The table below lists the Fermi velocity and density of states near the Fermi level of 7 crystals that contain nickel, calculated with rSCAN in VASP. The structures used here are those obtained from a relaxation with r2SCAN. The column for mean atomic mass requires no calculation of the kind described above. It is determined by the formula.

<table>
<tr><th>crystal</th><th>mean atomic mass (u)</th><th>mean Fermi velocity (×10⁵ m/s)</th><th>DOS within 0.2 eV of the Fermi level (states/eV per atom)</th></tr>
<tr><td>NiRu2 (CdI2 type)</td><td>86.9</td><td>3.78</td><td>1.37</td></tr>
<tr><td>NiIr2 (CdI2 type)</td><td>147.7</td><td>4.23</td><td>1.20</td></tr>
<tr><td>NiRuWMo (Pmm2)</td><td>109.9</td><td>3.56</td><td>0.93</td></tr>
<tr><td>Co2Ni (CdI2 type)</td><td>58.9</td><td>3.56</td><td>0.87</td></tr>
<tr><td>NiAg2 (Immm)</td><td>91.5</td><td>4.53</td><td>0.63</td></tr>
<tr><td>NiCu2Sn (P-6m2)</td><td>76.1</td><td>5.96</td><td>0.58</td></tr>
<tr><td>NiCu2 (Immm)</td><td>61.9</td><td>4.97</td><td>0.53</td></tr>
</table>

There is a general tendency for the Fermi velocity to be lower in crystals whose density of states near the Fermi level is higher. The tendency does not hold for NiIr2 and Co2Ni. Although the density of states near the Fermi level of NiIr2 is higher (1.20 states/eV per atom, compared with 0.87 states/eV per atom), its Fermi velocity of 4.23 ×10⁵ m/s is higher than the 3.56 ×10⁵ m/s of Co2Ni.